The table below lists density, formation energy and band gap for 7 crystals of space group I-4, all calculated at the optB88-vdW level with CP2K 2026.2.

| crystal | density (g/cm³) | formation energy (eV/atom) | band gap (eV) |
|---|---|---|---|
| ZnAu2SiSe4 | 6.73 | −0.2065 | 0.000 |
| GaInAu2S4 | 6.25 | −0.4291 | 0.000 |
| Zn2SiGeAs4 | 4.74 | −0.1724 | 0.237 |
| LaLuNb2S8 | 4.44 | −1.5341 | 0.881 |
| Li2GaInS4 | 3.12 | −1.1599 | 2.326 |
| K2GaInS4 | 2.99 | −1.1498 | 1.946 |
| Na2GaInS4 | 2.97 | −1.0642 | 2.000 |

At 6.73 g/cm³, the density of ZnAu2SiSe4 is the highest in the set, while Na2GaInS4 comes lowest with 2.97 g/cm³. With some exceptions, the crystals whose density is higher show a smaller band gap. For Li2GaInS4 and K2GaInS4, things go the other way: Li2GaInS4 leads in density with 3.12 g/cm³ against 2.99 g/cm³, but its band gap is larger, at 2.326 eV compared with 1.946 eV. Averaged over the 4 crystals that contain indium, the density is 3.83 g/cm³, compared with 5.30 g/cm³ for all others. For Li2GaInS4 3.12 g/cm³, Na2GaInS4 2.97 g/cm³, K2GaInS4 2.99 g/cm³, the density goes up at some steps and down at others as one element moves down its group.